Listed below are 11 crystals that contain nitrogen with their mean nearest-neighbour distance and density, as computed with SevenNet-l3i5 in SevenNet 0.13.0.

| crystal | structure | mean nearest-neighbour distance (Å) | density (g/cm³) |
|---|---|---|---|
| Hf5C2N3 | R-3m | 2.27 | 13.2 |
| ZrHfCN | R3m | 2.30 | 9.9 |
| Hf5S2N5 | C2/m | 2.24 | 9.8 |
| In2BiN | P4/nmm | 2.55 | 8.3 |
| MgMnMo2N4 | P-3m1 | 2.14 | 6.9 |
| BiSbN2Cl2 | Cmmm | 2.31 | 6.1 |
| SiGeSnN4 | I2_12_12_1 | 1.82 | 5.4 |
| YAlN2 | I4_1/amd | 2.05 | 5.0 |
| MgSnN2 | R3m | 2.07 | 4.9 |
| Ti4AlN3 | P6_3/mmc | 2.19 | 4.7 |
| MgSiN2 | P3m1 | 1.79 | 3.0 |

Hf5C2N3 has the highest density in the table, 13.2 g/cm³. The lowest value, 3.0 g/cm³, belongs to MgSiN2. The mean nearest-neighbour distance and the density tend to increase together across the table. Contrary to this tendency, the density of In2BiN (8.3 g/cm³) is lower than that of Hf5C2N3 (13.2 g/cm³), even though the mean nearest-neighbour distance of In2BiN (2.55 Å) is larger than that of Hf5C2N3 (2.27 Å).